### Computed density of states near the Fermi level, Fermi velocity and volume per atom for crystals that contain cobalt

I ran rev-vdW-DF2 calculations in VASP 6.6.1 for 10 crystals that contain cobalt, and the table below gives the density of states near the Fermi level, Fermi velocity and volume per atom that came out of them.

| crystal | structure | DOS within 0.2 eV of the Fermi level (states/eV per atom) | mean Fermi velocity (×10⁵ m/s) | volume per atom (Å³) |
|---|---|---|---|---|
| CoO2 | Fmmm | 0.9 | 2.200 | 12.43 |
| FeCoPCl | Pmm2 | 0.7 | 2.269 | 16.06 |
| CoRuSiGe | P4mm | 0.7 | 2.348 | 12.97 |
| CdCoO2 | P4/mmm | 0.8 | 2.454 | 11.40 |
| CoNiPI | P3m1 | 0.7 | 2.959 | 19.38 |
| CoPtSiGe | P4mm | 0.7 | 2.969 | 13.78 |
| FeCo3 | Cu3Au type | 1.1 | 3.108 | 10.82 |
| CoPdSiGe | P4mm | 0.6 | 3.243 | 13.52 |
| FeCoSe2 | P-4m2 | 0.5 | 3.450 | 17.91 |
| CoTe2 | CdI2 type | 0.5 | 5.777 | 22.43 |

Of all the crystals in the table, CoTe2 has the largest volume per atom, at 22.43 Å³, while FeCo3 has the smallest, at 10.82 Å³. The density of states near the Fermi level and the volume per atom broadly run against each other here, so that a higher density of states near the Fermi level usually comes with a smaller volume per atom. An example that does not follow the pattern is CoNiPI, whose density of states near the Fermi level of 0.7 states/eV per atom exceeds the 0.6 states/eV per atom of CoPdSiGe, while the volume per atom of CoNiPI (19.38 Å³) is larger than that of CoPdSiGe (13.52 Å³).